Elastic constant C13, Poisson's ratio and minimum optical phonon frequency across crystals of three elements

For 11 crystals of three elements, the elastic constant C13, Poisson's ratio and minimum optical phonon frequency below were calculated with PET-MAD-S 1.6 in UPET 0.3.1.

| crystal | C13 (GPa) | Poisson's ratio | min. optical phonon at Γ (cm⁻¹) |
|---|---|---|---|
| TaVC2 (P-6) | 107.8 | 0.29 | 134.0 |
| HfTa2N3 (P-3m1) | 209.3 | 0.33 | 91.8 |
| Ta2W2Mo (I4mm) | 137.9 | 0.32 | 88.5 |
| Sc2AlN3 (I4/mmm) | 109.9 | 0.16 | 82.8 |
| HfZnN2 (R-3m) | 98.7 | 0.31 | 74.6 |
| NaCuSi (P6_3/mmc) | 16.6 | 0.33 | 58.9 |
| Au4PbP10 (R3m) | 49.3 | 0.28 | 49.2 |
| AlIn5P6 (P3m1) | 34.9 | 0.29 | 35.3 |
| ZnHgS2 (P6_3mc) | 46.1 | 0.35 | 20.8 |
| Al3Ga3Cu2 (P-4m2) | 59.4 | 0.39 | 17.7 |
| Ge3Se2S (P-3m1) | 42.6 | 0.24 | -121.3 |

The minimum optical phonon frequency ranges from -121.3 cm⁻¹ for Ge3Se2S to 134.0 cm⁻¹ for TaVC2. Crystals with a higher elastic constant C13 mostly have a higher minimum optical phonon frequency. One exception: Al3Ga3Cu2 has a higher elastic constant C13 than NaCuSi (59.4 GPa against 16.6 GPa), while its minimum optical phonon frequency is lower (17.7 cm⁻¹ against 58.9 cm⁻¹). The 3 crystals that contain tantalum have a mean minimum optical phonon frequency of 104.8 cm⁻¹, the others one of 27.2 cm⁻¹. A negative frequency in the table denotes an imaginary mode, so the structure is not stable in this form.